The following table gives bulk modulus, shear modulus and density for 10 crystals of space group R-3m. The values were obtained with r2SCAN+rVV10, as implemented in the unnamed plane-wave code.

| crystal | bulk modulus (GPa) | shear modulus (GPa) | density (g/cm³) |
|---|---|---|---|
| CoCl2 | 28 | 14.52 | 3.50 |
| CrAl3Cd2S8 | 91 | 35.98 | 3.78 |
| Mg3ZnO4 | 176 | 113.81 | 4.50 |
| Ge2SeS | 68 | 52.10 | 5.17 |
| CdPbI4 | 16 | 7.57 | 5.89 |
| InAgO2 | 132 | 30.02 | 7.26 |
| Sc2Te2Se | 33 | 22.42 | 5.13 |
| CdCl2 | 24 | 11.69 | 4.11 |
| CdI2 | 19 | 9.45 | 5.65 |
| BaPbO2 | 45 | 15.13 | 6.61 |

No clear link between the shear modulus and the density is apparent in these data. The mean density is 6.12 g/cm³ for the 3 crystals that contain oxygen and 4.75 g/cm³ for all others.